For 16 crystals that contain iodine, we calculated the transverse speeds of sound using PET-OMAD-S as implemented in UPET, and the results are collected here. Mean atomic masses are taken from the chemical formulas rather than from the calculations.

\begin{tabular}{lrrr}
\hline
crystal & structure & mean atomic mass (u) & transverse speed of sound (km/s) \\
\hline
Na4HI3 & Pm-3m & 59.21 & 1.75 \\
Li4I3Br & Pm-3m & 61.05 & 1.93 \\
Na2IBr & P4/mmm & 63.20 & 1.70 \\
LiI & rock salt & 66.92 & 1.86 \\
NaI & rock salt & 74.95 & 1.52 \\
SrCaAsI & Pmm2 & 82.38 & 0.99 \\
KI & rock salt & 83.00 & 1.30 \\
RbI & rock salt & 106.18 & 1.17 \\
RbSnI3 & cubic perovskite & 116.98 & 1.23 \\
AgI & rock salt & 117.39 & 1.31 \\
PbIF & P4/nmm & 117.70 & 1.05 \\
CsPbI2Cl & Pmmm & 125.87 & 0.94 \\
CsI & CsCl type & 129.91 & 1.31 \\
CsI & rock salt & 129.91 & 0.98 \\
Cs2AgBiI6 & P4/mmm & 134.41 & 1.30 \\
TlI & rock salt & 165.64 & 0.95 \\
\hline
\end{tabular}

Crystals with a higher mean atomic mass tend to have a lower transverse speed of sound. For CsI (CsCl type) and SrCaAsI the pattern is reversed: CsI (CsCl type) leads in mean atomic mass (129.91 u against 82.38 u), yet its transverse speed of sound is higher (1.31 km/s against 0.99 km/s).

Likewise, Cs2AgBiI6 combines a higher mean atomic mass than PbIF (134.41 u compared with 117.70 u) with a transverse speed of sound that is higher (1.30 km/s compared with 1.05 km/s). The transverse speed of sound ranges from 0.94 km/s for CsPbI2Cl to 1.93 km/s for Li4I3Br. Not all of these crystals are known to be makeable, since calculations of this kind cannot show that, and some exist only on paper.